For 14 crystals of space group I4_1/amd that contain oxygen, the density, mean nearest-neighbour distance and band gap were calculated with PBE using VASP 6.6.1, and the results are collected in the table below. The mean atomic mass column is taken from the formula rather than from the calculations.

| crystal | density (g/cm³) | mean nearest-neighbour distance (Å) | mean atomic mass (u) | band gap (eV) |
|---|---|---|---|---|
| ScPO4 | 3.584 | 1.658 | 23.32 | 4.5 |
| YVO4 | 4.135 | 1.826 | 33.97 | 2.8 |
| ScAsO4 | 4.237 | 1.794 | 30.65 | 3.5 |
| MgCu2O4 | 4.249 | 1.869 | 30.77 | 0.5 |
| MgCr2O4 | 4.327 | 1.986 | 27.47 | 1.5 |
| MnO2 | 4.556 | 1.893 | 28.98 | 0.0 |
| YAsO4 | 4.657 | 1.820 | 37.97 | 3.7 |
| LaAsO4 | 4.996 | 1.849 | 46.30 | 3.8 |
| Cr2CuO4 | 5.315 | 1.984 | 33.08 | 0.0 |
| GdVO4 | 5.349 | 1.831 | 45.36 | 2.9 |
| PdO2 | 5.943 | 1.987 | 46.14 | 0.0 |
| VPbO4 | 6.086 | 1.842 | 53.69 | 0.0 |
| CdNi2O4 | 6.180 | 1.981 | 41.97 | 0.0 |
| TaBiO4 | 7.760 | 1.954 | 75.65 | 3.0 |

The band gap increases at each step along ScAsO4 3.5 eV, YAsO4 3.7 eV, LaAsO4 3.8 eV, in which a single element is replaced by the next one down its group. As a rule, though not in every case, the mean nearest-neighbour distance is smaller where the band gap is larger.

For MgCr2O4 and MnO2 the pattern is reversed: MgCr2O4 has the larger band gap (1.5 eV vs 0.0 eV) but the larger mean nearest-neighbour distance (1.986 Å vs 1.893 Å). A second departure from the trend is found for TaBiO4 and VPbO4. Although the band gap of TaBiO4 is larger (3.0 eV compared with 0.0 eV), its mean nearest-neighbour distance is larger, at 1.954 Å against 1.842 Å for VPbO4. The 3 crystals that contain arsenic have a mean band gap of 3.7 eV, compared with 1.4 eV for the rest.